Table of density of states near the Fermi level and work function for films with (11-20) faces

Below are calculated values of density of states near the Fermi level and work function for 10 films with (11-20) faces. The calculations used PBE+D3(BJ) in GPAW 26.7.0. Before these calculations, each structure had been relaxed with PBEsol.

<table>
<tr><th>crystal</th><th>crystal structure</th><th>film</th><th>DOS within 0.2 eV of the Fermi level (states/eV per atom)</th><th>work function (eV)</th></tr>
<tr><td>MgBC(11-20)</td><td>P-6m2</td><td>4.3 Å</td><td>0.161</td><td>3.6</td></tr>
<tr><td>ZnPbPN(11-20)</td><td>P3m1</td><td>7.5 Å</td><td>0.169</td><td>5.0</td></tr>
<tr><td>Li2Si(11-20)</td><td>R-3m</td><td>6.5 Å</td><td>0.239</td><td>3.4</td></tr>
<tr><td>Si2Ge3C(11-20)</td><td>P3m1</td><td>5.6 Å</td><td>0.257</td><td>4.5</td></tr>
<tr><td>Al2PN(11-20)</td><td>R-3m</td><td>4.7 Å</td><td>0.316</td><td>4.7</td></tr>
<tr><td>SnGeSiC(11-20)</td><td>P3m1</td><td>5.6 Å</td><td>0.324</td><td>4.8</td></tr>
<tr><td>Ga2AsN(11-20)</td><td>R3m</td><td>5.4 Å</td><td>0.404</td><td>4.4</td></tr>
<tr><td>CdSnBiSb(11-20)</td><td>R3m</td><td>7.0 Å</td><td>0.525</td><td>4.4</td></tr>
<tr><td>SiGe2Pb(11-20)</td><td>R3m</td><td>6.2 Å</td><td>0.545</td><td>4.6</td></tr>
<tr><td>ZnSnBi2(11-20)</td><td>R3m</td><td>6.9 Å</td><td>0.583</td><td>4.3</td></tr>
</table>

Of all entries, ZnSnBi2(11-20) shows the highest density of states near the Fermi level (0.583 states/eV per atom). The lowest density of states near the Fermi level belongs to MgBC(11-20) (0.161 states/eV per atom). These data show no clear trend of density of states near the Fermi level with work function.